For each of 14 sheets that contain silicon, the table shows the band gap and mean nearest-neighbour distance. These figures were computed with PBE, using VASP.

```
crystal       band gap (eV)  mean nearest-neighbour distance (Å)
SiSnSe2S2             0.168                                2.451
VSiSnC                0.000                                2.107
ZnBeSi2C2S2           0.000                                1.925
Si4Ge2As3P3           1.685                                2.343
ZnSiCl6               3.808                                2.269
Si4Sn2As3P3           1.597                                2.378
SiGeSn2Se4S4          0.462                                2.469
Si4Pb2As3P3           0.838                                2.390
ZnSiCS                0.000                                1.965
SiP                   1.903                                2.278
CdSiTe2Se             0.000                                2.787
HfTiSiGeTe8           0.553                                2.715
HfTiSi2Te8            0.555                                2.689
BeSiSeC               0.769                                1.949
```

No clear trend links the band gaps to the mean nearest-neighbour distances in these data. The mean nearest-neighbour distance is largest for CdSiTe2Se, at 2.787 Å, and smallest for ZnBeSi2C2S2, at 1.925 Å. Compare ZnSiCl6 and SiP. Their mean nearest-neighbour distances nearly match at 2.269 Å and 2.278 Å, while their band gaps are 3.808 eV and 1.903 eV.